This table gives surface energy and work function for 9 films with (0001) faces, all values calculated with PBE in SIESTA 5.4.2.

```
crystal       crystal structure    film  surface energy (J/m²)  work function (eV)
Ni(0001)                    hcp  10.2 Å                   2.28                4.77
Sc(0001)                    hcp  10.3 Å                   1.37                2.65
In3Pd2(0001)              P-3m1   5.6 Å                   0.80                4.12
Re(0001)               P6_3/mmc   4.5 Å                   2.84                4.57
Rh3W(0001)             P6_3/mmc  10.8 Å                   2.56                4.98
TiC(0001)              P6_3/mmc  17.2 Å                   1.83                3.81
Os(0001)                    hcp  13.0 Å                   3.18                5.14
FeCo2(0001)           CdI2 type   6.2 Å                   2.52                4.59
Zr3N2(0001)                R-3c  10.4 Å                   2.47                4.04
```

Crystals with a higher surface energy generally have a larger work function. Although the surface energy of Re(0001) is higher than that of Ni(0001) (2.84 J/m² against 2.28 J/m²), its work function is smaller (4.57 eV against 4.77 eV). The highest surface energy, 3.18 J/m², belongs to Os(0001), the lowest, 0.80 J/m², to In3Pd2(0001).